Crystals of four elements and their volume per atom, maximum atomic spin moment and formation energy

For 16 crystals of four elements, the volume per atom, maximum atomic spin moment and formation energy were calculated with PBE+U. The program used was VASP. The table below shows the results.

| crystal | volume per atom (Å³) | max. spin moment of an atom (μB) | formation energy (eV/atom) |
|---|---|---|---|
| Li2Ni2SbO6 (C222_1) | 10.8 | 1.8 | -1.724 |
| SrGdMn2O6 (Cmmm) | 11.7 | 6.9 | -2.730 |
| Zn2Co3BiO8 (R-3m) | 11.7 | 2.6 | -1.455 |
| Ca4V3MnO13 (R3m) | 12.1 | 3.6 | -2.671 |
| CaZr4Mn3O12 (Im-3) | 12.7 | 4.6 | -3.238 |
| Sr3VSn2O9 (C2/c) | 13.2 | 1.0 | -2.711 |
| Sr3CrFeO6 (R-3c) | 13.7 | 4.2 | -2.620 |
| VSbO2F2 (C2/c) | 14.0 | 1.9 | -2.573 |
| KNaCoF4 (P4/mmm) | 14.9 | 2.8 | -2.674 |
| RbK2Fe3F9 (P6_3/mmc) | 15.4 | 3.8 | -2.783 |
| ZrVFeO6 (C2/m) | 15.6 | 4.3 | -2.553 |
| Cr2TlMo4O17 (P-3m1) | 15.7 | 2.2 | -1.846 |
| CsFeBO3 (P2_12_12_1) | 16.2 | 3.7 | -2.226 |
| Rb2VCrF10 (Pmc2_1) | 17.0 | 2.0 | -3.028 |
| Rb2HfMn3F12 (R-3m) | 18.9 | 4.7 | -3.329 |
| Ca2Eu2In3Ge4 (C2/m) | 25.9 | 6.7 | -0.510 |

Ca2Eu2In3Ge4 has the largest volume per atom, 25.9 Å³. Li2Ni2SbO6 has the smallest, 10.8 Å³. Knowing the volume per atom of a crystal in this table does not tell us much about its maximum atomic spin moment. Averaged over the 11 crystals that contain oxygen, the volume per atom is 13.4 Å³. Averaged over the rest, it is 18.4 Å³.